Using the unnamed code at the rVV10 level, we calculated the volume per atom, shear modulus and bulk modulus of 13 crystals that contain oxygen. The results are tabulated below.

```
crystal    structure  volume per atom (Å³)  shear modulus (GPa)  bulk modulus (GPa)
H13C16NO2        P-1                  8.64                 5.02                16.3
Te2H3C4NO        P-1                 14.60                 7.27                14.3
NbBr3O          C2/m                 24.85                11.68                25.9
VCuH4O4          P-1                  9.63                12.02                35.5
PtSe2O5         C2/c                 14.89                18.04                27.9
GeSnO2        P4/nmm                 16.82                20.02                42.8
MgSn3O4         Amm2                 18.48                20.37                34.1
CdSnO2        Cmc2_1                 15.86                23.12                67.5
MgH2O2         P-3m1                  8.18                39.87                55.1
NiPtO4         P-3m1                 11.10                44.52                78.5
WMoO6             Pm                 12.86                48.62                65.0
Nb2O5           C2/m                 14.41                50.99               151.7
W2MoO6          P3m1                 11.64                60.85               109.8
```

The shear modulus ranges from 5.02 GPa for H13C16NO2 to 60.85 GPa for W2MoO6. The bulk modulus and the shear modulus broadly move together: crystals with a higher bulk modulus mostly show a higher shear modulus. For H13C16NO2 and Te2H3C4NO the pattern is reversed: H13C16NO2 has the higher bulk modulus (16.3 GPa vs 14.3 GPa) but the lower shear modulus (5.02 GPa vs 7.27 GPa). For the 4 entries that contain hydrogen, the mean shear modulus comes to 16.04 GPa. For all other entries it is 33.13 GPa.